Summary of outward shift of the neighbours and defect formation energy in point defects in crystals that contain copper

Using VASP with PBEsol, we computed outward shift of the neighbours and defect formation energy for 8 point defects in crystals that contain copper. The values follow.

```
crystal  crystal structure                                                               defect  mean outward shift of neighbours (Å)  defect formation energy (eV)
Al2CoCu             P4/mmm                                         Co vacancy, cell of 31 atoms                                −0.059                          1.02
Cu3N             ReO3 type                                         Cu vacancy, cell of 31 atoms                                 0.014                          0.82
CuAuSn              I4/mmm                                  Au-on-Cu antisite, cell of 30 atoms                                 0.054                          0.14
AlCu3                 Pmmm                 Cu vacancy (next to 4 Al and 8 Cu), cell of 31 atoms                                −0.025                          0.81
NbCu3S4              P-43m                                  Cu-on-Nb antisite, cell of 32 atoms                                −0.046                          4.74
LuCu5                I-4m2  Lu vacancy, −2% biaxial strain in the (001) plane, cell of 23 atoms                                −0.043                          2.45
GaCuS2                R-3m                                         Cu vacancy, cell of 27 atoms                                 0.083                          0.07
CaCuO2              P4/mmm                                          O vacancy, cell of 31 atoms                                −0.054                          2.48
```

The largest outward shift of the neighbours belongs to the Cu vacancy in GaCuS2 (0.083 Å), the smallest to the Co vacancy in Al2CoCu (−0.059 Å). A higher defect formation energy mostly goes with a smaller outward shift of the neighbours. An exception: the Cu-on-Nb antisite in NbCu3S4 has the higher defect formation energy (4.74 eV against 1.02 eV for the Co vacancy in Al2CoCu) but a larger outward shift of the neighbours (−0.046 Å against −0.059 Å). These defects carry no charge, and their energies assume atoms exchanged with the pure elements.